This table collects 17 crystals that contain aluminium together with their longitudinal speed of sound, shear modulus, volume per atom and elastic constant C33. The values come from calculations with PBEsol, run in Quantum ESPRESSO.

| crystal | structure | longitudinal speed of sound (km/s) | shear modulus (GPa) | volume per atom (Å³) | C33 (GPa) |
|---|---|---|---|---|---|
| ScAlGa2O6 | R3 | 8.1 | 96 | 9.8 | 314.6 |
| AlCd2CuSe4 | I-4 | 4.1 | 21 | 24.5 | 76.0 |
| BaAl2C2 | P-3m1 | 6.8 | 83 | 15.1 | 258.4 |
| Al4As3P | R3m | 6.2 | 41 | 22.3 | 147.1 |
| Al3As2P | P3m1 | 6.3 | 42 | 22.0 | 149.3 |
| ZnAlAsS | R3m | 5.6 | 37 | 21.1 | 141.3 |
| Al3CuP2Se2 | P-4m2 | 5.9 | 36 | 20.8 | 110.2 |
| ScAlGa2O6 | R-3 | 8.0 | 100 | 10.3 | 277.4 |
| ScAlN2 | P4/nmm | 10.4 | 173 | 9.9 | 433.8 |
| Al6P5N | P31m | 8.1 | 50 | 18.3 | 196.8 |
| SrTiAl2O6 | P4/mmm | 8.7 | 127 | 9.8 | 380.5 |
| Y2ScAlO6 | P-6m2 | 7.7 | 77 | 12.5 | 253.0 |
| TiAlN2 | P-4m2 | 9.1 | 83 | 11.3 | 288.6 |
| AlIn2SbP2 | I-4m2 | 4.7 | 29 | 26.2 | 83.0 |
| AlF3 | R-3c | 6.1 | 60 | 11.2 | 162.7 |
| Al2SbP | P3m1 | 5.6 | 35 | 24.5 | 137.6 |
| AlInS3 | R3c | 5.9 | 40 | 19.2 | 137.6 |

The elastic constant C33 runs from 76.0 GPa for AlCd2CuSe4 up to 433.8 GPa for ScAlN2. As a general tendency, the shear modulus is higher where the elastic constant C33 is higher. ScAlGa2O6 (R3) and ScAlGa2O6 (R-3) go against this. With 314.6 GPa, ScAlGa2O6 (R3) has the higher elastic constant C33 (for ScAlGa2O6 (R-3) it is 277.4 GPa), but the shear modulus of ScAlGa2O6 (R3), 96 GPa, is lower than that of ScAlGa2O6 (R-3), 100 GPa.